# Maximum gap near the Fermi level and maximum atomic spin moment, calculated for point defects in crystals that contain nitrogen

This table holds calculated maximum gap near the Fermi level and maximum atomic spin moment for 7 point defects in crystals that contain nitrogen. The method was PBE+D3, and the program was GPAW. The structures used here had been relaxed with PBEsol.

| crystal | crystal structure | defect | max. gap near the Fermi level (eV) | max. spin moment of an atom (μB) |
|---|---|---|---|---|
| Si3Ge3N8 | R3 | N interstitial, cell of 29 atoms | 1.06 | 0.16 |
| Si2Ge3SnN8 | Pm | Ge vacancy (site 2 of 3), cell of 27 atoms | 1.31 | 0.34 |
| ZnH4SeN2 | P2_1 | N-on-Se antisite, cell of 32 atoms | 1.78 | 0.29 |
| NaLi3H8N4 | I-4 | Li vacancy (6-fold site), cell of 31 atoms | 1.92 | 0.17 |
| Si2GeN4 | Pm | Ge vacancy (site 2 of 2), cell of 27 atoms | 2.92 | 0.36 |
| AlN | wurtzite | C-doped, +0.75% biaxial strain in the (0001) plane, cell of 36 atoms | 3.35 | 0.18 |
| Si3N4 | I-43d | Si vacancy, cell of 27 atoms | 3.38 | 0.23 |

At the ends of the maximum gap near the Fermi level range stand the N interstitial in Si3Ge3N8, with 1.06 eV, and the Si vacancy in Si3N4, with 3.38 eV. In these data, maximum atomic spin moment does not follow maximum gap near the Fermi level in any clear way.